# Crystals that contain yttrium: minimum direct gaps

Listed below are 8 crystals that contain yttrium together with their minimum direct gaps. These values were obtained from calculations with PBE performed in Quantum ESPRESSO. The atomic positions and cell shapes were taken from an earlier relaxation with PBEsol. The mean atomic mass required no calculation of the crystal and was obtained from the formula alone.

```
crystal      structure  minimum direct gap (eV)  mean atomic mass (u)
YScAlN3           P3m1                      1.5                 33.81
YAl2Ga5O12          R3                      3.4                 34.17
YAl2Ga2InN6         Cm                      1.8                 40.10
RbYTiO4           I4mm                      2.6                 40.89
Y2O3              Pbcn                      4.4                 45.16
Y2Sc2InN5          R3m                      1.2                 45.26
Y5InN6            C2/m                      1.1                 53.62
LuYO3           P2_1/m                      4.6                 62.37
```

The minimum direct gap ranged from 1.1 eV for Y5InN6 to 4.6 eV for LuYO3. No clear relation between the mean atomic mass and the minimum direct gap was evident in this table. Although the mean atomic mass of Y2O3, 45.16 u, was close to that of Y2Sc2InN5, 45.26 u, their minimum direct gap differed markedly, at 4.4 eV and 1.2 eV.